# Mean nearest-neighbour distance, ionisation energy, surface energy and band gap for films that contain aluminium

Calculated mean nearest-neighbour distance, ionisation energy, surface energy and band gap of 8 films that contain aluminium are given below. Method: PBEsol. Program: GPAW.

| crystal | crystal structure | film | mean nearest-neighbour distance (Å) | ionisation energy (eV) | surface energy (J/m²) | band gap (eV) |
|---|---|---|---|---|---|---|
| AlIn2Sb2P(010) | Cm | 8.8 Å | 2.520 | 4.978 | 0.5 | 0.96 |
| GaAlAs2(11-20) | P3m1 | 16.0 Å | 2.445 | 5.131 | 0.7 | 1.06 |
| Al5InAs6(010) | Cm | 6.1 Å | 2.466 | 5.344 | 0.8 | 0.27 |
| AlInAsP(11-20) | P3m1 | 8.1 Å | 2.425 | 5.359 | 0.6 | 1.44 |
| Al2Ga3As5(010) | Cm | 4.0 Å | 2.407 | 5.423 | 0.6 | 1.65 |
| Al5As3P2(100) | Imm2 | 5.9 Å | 2.384 | 5.425 | 0.9 | 0.23 |
| Al2AsP(11-20) | P3m1 | 15.7 Å | 2.378 | 5.430 | 0.8 | 1.50 |
| Al3As2P(100) | I-4m2 | 5.9 Å | 2.403 | 5.434 | 0.9 | 0.24 |

As a tendency, mean nearest-neighbour distance is smaller in crystals whose ionisation energy is higher. Al5InAs6(010) and GaAlAs2(11-20) depart from this. The ionisation energy of Al5InAs6(010) is higher (5.344 eV against 5.131 eV), but its mean nearest-neighbour distance is larger (2.466 Å against 2.445 Å). The ionisation energy of Al3As2P(100), 5.434 eV, is the highest in the table. That of AlIn2Sb2P(010), 4.978 eV, is the lowest.